**Calculated density and lattice parameter a of crystals of space group I-4 that contain oxygen**

For 8 crystals of space group I-4 that contain oxygen we compute the density and lattice parameter a with SCAN, using VASP, and collect the results in the table below.

| crystal | density (g/cm³) | a (Å) |
|---|---|---|
| BeSO4 | 2.5 | 4.4786 |
| ZrHfTiGeO8 | 6.8 | 4.9059 |
| AlPO4 | 2.2 | 4.9882 |
| ZrHf2TiO8 | 8.0 | 5.0006 |
| WMoPb2O8 | 7.8 | 5.4288 |
| BaWMoPbO8 | 6.7 | 5.5303 |
| Ba2WMoO8 | 5.7 | 5.6165 |
| BaSrZrSnO6 | 6.3 | 5.8120 |

The lattice parameter a spans a range from 4.4786 Å for BeSO4 to 5.8120 Å for BaSrZrSnO6. The data reveal no systematic link between the lattice parameter a and the density. AlPO4 and ZrHf2TiO8 have nearly the same lattice parameter a, 4.9882 Å and 5.0006 Å, yet their density differs clearly: 2.2 g/cm³ against 8.0 g/cm³.